# Summary of distance to the site's neighbours and change in volume per atom for point defects in crystals that contain sulfur

This memo collects calculated distance to the site's neighbours and change in volume per atom for 19 point defects in crystals that contain sulfur. The calculations were run with WC in SIESTA 5.4.2.

```
crystal      crystal structure                                                               defect  mean distance to neighbours (Å)  change in volume (%)
Zn2CdS3                   P3m1                                           Al-doped, cell of 24 atoms                             2.30                 −0.18
CdHg4S5                   Imm2                                                               20% As                             2.61                  1.48
Zn4CdS5                  I-4m2                                                               25% Li                             2.44                  1.28
ZnCd4Se2S3                 R3m                                                               25% Al                             2.40                 −2.35
ZnHgS2                  P6_3mc                                           In-doped, cell of 32 atoms                             2.52                  1.03
Zn3HgTe2S2                  Cm                                                             12.5% Br                             2.74                 −0.15
ZnCd2HgSe3S                 Pm                                           Sb-doped, cell of 32 atoms                             2.69                  0.25
Zn4Cd2SeS5                P3m1                                           Cu-doped, cell of 36 atoms                             2.35                 −2.03
TaPbS2                P6_3/mmc                                                                25% O                             2.19                 −8.20
Sn4Se3S5                   R3m                                                             12.5% Ga                             2.56                 −2.35
Cd5Te4S                    R3m                                           As-doped, cell of 30 atoms                             2.57                 −1.58
CaHgSO                  P6_3mc  Y-doped, +1.6% biaxial strain in the (0001) plane, cell of 32 atoms                             2.21                  0.36
Zn8SeS7                   P3m1                                                             4.76% Cl                             2.51                  1.64
VAg3Se3S                   R3m                                           Cl-doped, cell of 32 atoms                             2.63                  2.05
ZnCu2GeS4                I-42m                                                             12.5% Cl                             2.52                  3.51
Mg3ZnS4                  Pm-3m                                           Al-doped, cell of 32 atoms                             2.50                  0.36
NaH3SO5                     Cc                                                                10% N                             1.06                  1.19
Zn4SeS3                   P3m1                                            P-doped, cell of 32 atoms                             2.30                  0.05
Hf4S7O                      P1                                                             14.3% Cl                             2.64                  0.06
```

The largest distance to the site's neighbours in the table belongs to Zn3HgTe2S2 with 12.5% Br (2.74 Å), and the smallest belongs to NaH3SO5 with 10% N (1.06 Å). The distance to the site's neighbours does not follow the change in volume per atom in any clear way across this set. Averaged over the 3 crystals that contain oxygen, the distance to the site's neighbours is 1.97 Å, compared with 2.49 Å for the rest.